**The minimum direct gaps of crystals of space group P4/mmm**

The table collects calculated minimum direct gaps for 13 crystals of space group P4/mmm. The method was PBEsol, and the program FLEUR MaX-R8.1. All structures had first been relaxed with PBE, and the calculations were then done on them. The mean atomic mass needs no calculation of this kind, since it follows from the formula alone.

```json
[
  {"crystal": "SrCaF4", "minimum direct gap (eV)": 6.66, "mean atomic mass (u)": 33.9},
  {"crystal": "Mg2TaAlO6", "minimum direct gap (eV)": 2.51, "mean atomic mass (u)": 35.3},
  {"crystal": "Sr2TiSnO6", "minimum direct gap (eV)": 2.27, "mean atomic mass (u)": 43.8},
  {"crystal": "Tl2BrCl", "minimum direct gap (eV)": 1.93, "mean atomic mass (u)": 131.0},
  {"crystal": "Ba2HfTiO6", "minimum direct gap (eV)": 1.91, "mean atomic mass (u)": 59.7},
  {"crystal": "TiGe2SnO6", "minimum direct gap (eV)": 1.83, "mean atomic mass (u)": 40.8},
  {"crystal": "Ba2ZrPbO6", "minimum direct gap (eV)": 1.45, "mean atomic mass (u)": 66.9},
  {"crystal": "SnPbB12", "minimum direct gap (eV)": 0.76, "mean atomic mass (u)": 32.5},
  {"crystal": "Sc2AlGaN4", "minimum direct gap (eV)": 0.73, "mean atomic mass (u)": 30.3},
  {"crystal": "ScAlN2", "minimum direct gap (eV)": 0.65, "mean atomic mass (u)": 25.0},
  {"crystal": "ScInN2", "minimum direct gap (eV)": 0.61, "mean atomic mass (u)": 46.9},
  {"crystal": "Sc3InN4", "minimum direct gap (eV)": 0.29, "mean atomic mass (u)": 38.2},
  {"crystal": "Pb2TeSe", "minimum direct gap (eV)": 0.17, "mean atomic mass (u)": 155.2}
]
```

Knowing the mean atomic mass of a crystal in this table tells us little about its minimum direct gap. Of all the crystals listed, SrCaF4 has the largest minimum direct gap (6.66 eV) and Pb2TeSe the smallest (0.17 eV).